**Band gaps for a set of crystals with the wurtzite structure**

Calculations with LDA, carried out in VASP, give the band gaps of the 7 crystals with the wurtzite structure listed below. Relaxed structures were taken from a prior step with PBE. Derived from the formula alone, the mean atomic mass is not a calculated result.

```
crystal  band gap (eV)  mean atomic mass (u)
BeSe             3.163                  44.0
BP               0.955                  20.9
CdS              0.848                  72.2
ZnO              0.666                  40.7
RhGe             0.000                  87.8
SiPb             0.000                 117.6
InAs             0.000                  94.9
```

On the whole, a larger band gap goes with a lower mean atomic mass in this table. Compared with BP, BeSe has the larger band gap (3.163 eV against 0.955 eV). Even so, its mean atomic mass is higher: 44.0 u against 20.9 u.